# Density and density of states near the Fermi level of crystals that contain iron

This table covers 10 crystals that contain iron. The columns give density and density of states near the Fermi level, calculated with optB88-vdW using SIESTA 5.4.2.

<table>
<tr><th>crystal</th><th>density (g/cm³)</th><th>DOS within 0.2 eV of the Fermi level (states/eV per atom)</th></tr>
<tr><td>FeClO (Pmmn)</td><td>3.65</td><td>0.96</td></tr>
<tr><td>FeCu3Se2S2 (Cmm2)</td><td>4.89</td><td>0.40</td></tr>
<tr><td>LaFeGe3 (I4mm)</td><td>7.06</td><td>0.54</td></tr>
<tr><td>FeGe (P6/mmm)</td><td>7.33</td><td>0.81</td></tr>
<tr><td>YFe2ReSi2 (Cmmm)</td><td>8.14</td><td>0.88</td></tr>
<tr><td>MnFe3 (Cmmm)</td><td>8.21</td><td>1.02</td></tr>
<tr><td>Zr2FeNi3 (R-3m)</td><td>8.26</td><td>1.15</td></tr>
<tr><td>Zr2FePd3 (R-3m)</td><td>9.13</td><td>1.13</td></tr>
<tr><td>Fe7Ru (P-6m2)</td><td>9.53</td><td>1.19</td></tr>
<tr><td>FePt3 (Cu3Au type)</td><td>17.66</td><td>1.14</td></tr>
</table>

The highest density belongs to FePt3. The lowest belongs to FeClO. As a tendency, a higher density goes with a higher density of states near the Fermi level. The tendency does not hold for LaFeGe3 and FeClO. LaFeGe3 has a higher density (7.06 g/cm³ vs. 3.65 g/cm³). Its density of states near the Fermi level is nonetheless lower (0.54 states/eV per atom vs. 0.96 states/eV per atom).